Calculated transverse speed of sound and elastic constant C12 of crystals that contain boron

Here we look at 15 crystals that contain boron. Their transverse speed of sound and elastic constant C12 were calculated in MACE 0.3.16 with MACE-MPA-0, and the table below shows the results.

\begin{tabular}{lrrr}
\hline
crystal & structure & transverse speed of sound (km/s) & C12 (GPa) \\
\hline
BN & zinc blende & 9.46 & 184.86 \\
MnB2 & P6/mmm & 5.35 & 188.80 \\
NbVBC & R3m & 5.07 & 159.18 \\
MnAl2B6 & R-3m & 4.85 & 208.71 \\
MnBC & P-6m2 & 4.75 & 172.63 \\
ZrZnB2O6 & R-3 & 3.72 & 114.66 \\
Hf2BC & R-3m & 3.23 & 114.14 \\
NbBS4 & I4\_1/amd & 3.10 & 48.01 \\
GePbB2O6 & R-3 & 3.05 & 77.98 \\
GaCu2BS4 & I-42m & 2.89 & 76.38 \\
SrSc2B2O7 & R32 & 2.76 & 46.63 \\
Hf2BO & R-3m & 2.64 & 110.10 \\
ZrHgB2O6 & R-3 & 2.18 & 104.15 \\
InBAsN & R3m & 2.04 & 44.04 \\
Ga2InB2Sb5 & R3m & 2.00 & 32.40 \\
\hline
\end{tabular}

If you plot the elastic constant C12 against the transverse speed of sound, most points follow a rising trend, so a higher transverse speed of sound usually means a higher elastic constant C12. You can see an exception in NbBS4 and Hf2BO: NbBS4 has the higher transverse speed of sound of the two, 3.10 km/s compared with 2.64 km/s, and still its elastic constant C12 (48.01 GPa) is lower than that of Hf2BO (110.10 GPa). The transverse speed of sound is highest for BN, at 9.46 km/s, and lowest for Ga2InB2Sb5, at 2.00 km/s.